# Results for crystals that contain selenium: maximum zone-centre phonon frequency without LO shift, density and band gap

The table lists maximum zone-centre phonon frequency without LO shift, density and band gap for 6 crystals that contain selenium. We compute all values with r2SCAN+rVV10 in VASP.

```
crystal      structure  max. phonon at Γ, no LO shift (cm⁻¹)  density (g/cm³)  band gap (eV)
GeSe               R3m                                   171             5.49            0.5
BiSb3Te2Se4         Cm                                   188             6.44            0.5
MoSe2              R3m                                   352             6.79            1.0
CdSe         rock salt                                    99             6.99            0.0
In2Pb2Se5        P-3m1                                   193             7.10            0.3
Pt2TeSe2S         P3m1                                   307             9.07            0.0
```

For the density, Pt2TeSe2S leads the table with 9.07 g/cm³, and GeSe comes last with 5.49 g/cm³. The density and the band gap tend to move in opposite directions: a higher density usually comes with a smaller band gap. Not every pair follows the pattern. For MoSe2 and GeSe, the densities are 6.79 g/cm³ and 5.49 g/cm³, so MoSe2 has the higher density, yet the band gaps are 1.0 eV and 0.5 eV, and the band gap of MoSe2 is the larger one.